# Calculated energy above the bulk, layer spacing and mean nearest-neighbour distance of sheets that contain tin

The following table gives energy above the bulk, layer spacing and mean nearest-neighbour distance for 7 sheets that contain tin. Each value is a calculated one. The method is rev-vdW-DF2, and the program is Quantum ESPRESSO 7.5.

<table>
<tr><th>crystal</th><th>energy above the bulk (J/m²)</th><th>layer spacing (Å)</th><th>mean nearest-neighbour distance (Å)</th></tr>
<tr><td>TaSnS4</td><td>0.3</td><td>5.7480</td><td>2.4836</td></tr>
<tr><td>SnSeS</td><td>0.3</td><td>5.9870</td><td>2.6553</td></tr>
<tr><td>InSnBiTe4</td><td>0.3</td><td>13.7883</td><td>3.0548</td></tr>
<tr><td>SnBi2Te2Se2</td><td>0.6</td><td>13.7699</td><td>2.9740</td></tr>
<tr><td>ZrSn2S6</td><td>0.3</td><td>5.8951</td><td>2.5790</td></tr>
<tr><td>ZrSnS4</td><td>0.3</td><td>5.8786</td><td>2.5648</td></tr>
<tr><td>GeSnPb2S4</td><td>0.8</td><td>11.3419</td><td>2.6008</td></tr>
</table>

The layer spacing and the mean nearest-neighbour distance tend to rise together. A larger layer spacing usually goes with a larger mean nearest-neighbour distance. GeSnPb2S4 and SnSeS go against this trend. GeSnPb2S4 has the larger layer spacing of the two, 11.3419 Å against 5.9870 Å. Yet its mean nearest-neighbour distance is smaller: 2.6008 Å against 2.6553 Å.